## Computed density of states near the Fermi level and Fermi velocity for crystals of space group P-6m2

I calculated the density of states near the Fermi level and Fermi velocity of 7 crystals of space group P-6m2 with PBEsol in CP2K 2026.2 and list the results in the table below. The geometries come from an earlier relaxation with r2SCAN, not from the method used for the properties. Note on the mass column: these values follow from the formulas and were not computed.

<table>
<tr><th>crystal</th><th>DOS within 0.2 eV of the Fermi level (states/eV per atom)</th><th>mean Fermi velocity (×10⁵ m/s)</th><th>mean atomic mass (u)</th></tr>
<tr><td>TiNbN2</td><td>0.6</td><td>2.441</td><td>42.2</td></tr>
<tr><td>Ni2BiAs</td><td>0.6</td><td>5.626</td><td>100.3</td></tr>
<tr><td>NbCrN2</td><td>0.6</td><td>2.175</td><td>43.2</td></tr>
<tr><td>TaMoC2</td><td>0.5</td><td>3.641</td><td>75.2</td></tr>
<tr><td>SrAlGe</td><td>0.4</td><td>6.036</td><td>62.4</td></tr>
<tr><td>Ag3Pd</td><td>0.4</td><td>8.689</td><td>107.5</td></tr>
<tr><td>NbVN2</td><td>0.2</td><td>2.476</td><td>43.0</td></tr>
</table>

Crystals with a higher Fermi velocity tend to have a higher mean atomic mass as well. An exception is found for TiNbN2 and NbCrN2: the Fermi velocity of TiNbN2 is higher (2.441 ×10⁵ m/s against 2.175 ×10⁵ m/s), yet its mean atomic mass is lower (42.2 u against 43.2 u). In terms of Fermi velocity, Ag3Pd (8.689 ×10⁵ m/s) and NbCrN2 (2.175 ×10⁵ m/s) mark the two ends of the set. I find a mean Fermi velocity of 2.364 ×10⁵ m/s for the 3 crystals that contain niobium, and of 5.998 ×10⁵ m/s for all others.